The table holds mean nearest-neighbour distance, density and band gap for 12 crystals of three elements. The values come from r2SCAN+D4 calculations run in VASP. The mean atomic mass is not a calculated result. It follows from the formula.

| crystal | mean nearest-neighbour distance (Å) | density (g/cm³) | mean atomic mass (u) | band gap (eV) |
|---|---|---|---|---|
| NaHO (R3m) | 1.367 | 2.30 | 13 | 4.42 |
| Mg3H4O5 (P-3m1) | 1.334 | 2.69 | 13 | 4.82 |
| Mg3ZnSi2 (Pn-3m) | 2.681 | 2.72 | 32 | 0.00 |
| GaAlSb2 (P-4m2) | 2.656 | 4.89 | 85 | 0.75 |
| MgZn3O4 (Pmc2_1) | 1.963 | 5.02 | 36 | 1.79 |
| Cd2SeS (P3m1) | 2.567 | 5.19 | 84 | 1.23 |
| LaAlO3 (cubic perovskite) | 2.044 | 6.60 | 43 | 4.03 |
| GaIn3N4 (Pm) | 2.049 | 6.78 | 59 | 0.38 |
| InBiTe3 (R3m) | 3.004 | 7.00 | 141 | 0.37 |
| Hg4Se3S (P-43m) | 2.611 | 7.82 | 134 | 0.00 |
| BiBrO (P4/nmm) | 2.611 | 7.99 | 102 | 2.56 |
| Bi2SeO2 (I4/mmm) | 2.505 | 9.57 | 106 | 0.85 |

Density ranges from 2.30 g/cm³ for NaHO to 9.57 g/cm³ for Bi2SeO2. On the whole, sorting by mean atomic mass also sorts by density, with some departures. GaAlSb2 goes against this: its mean atomic mass is higher than that of LaAlO3 (85 u against 43 u), yet its density is lower (4.89 g/cm³ against 6.60 g/cm³). The volume per atom of GaAlSb2 is 28.899 Å³, that of LaAlO3 only 10.758 Å³. This outweighs the heavier atoms of GaAlSb2, which is therefore the less dense crystal. InBiTe3 has a higher mean atomic mass than BiBrO (141 u against 102 u), yet a lower density (7.00 g/cm³ against 7.99 g/cm³). This pair is a further exception. Why is InBiTe3 less dense than BiBrO despite heavier atoms? Its volume per atom is larger (33.548 Å³ against 21.126 Å³), and this accounts for the difference. For the 3 crystals that contain bismuth, the mean density is 8.19 g/cm³, against 4.89 g/cm³ for the others.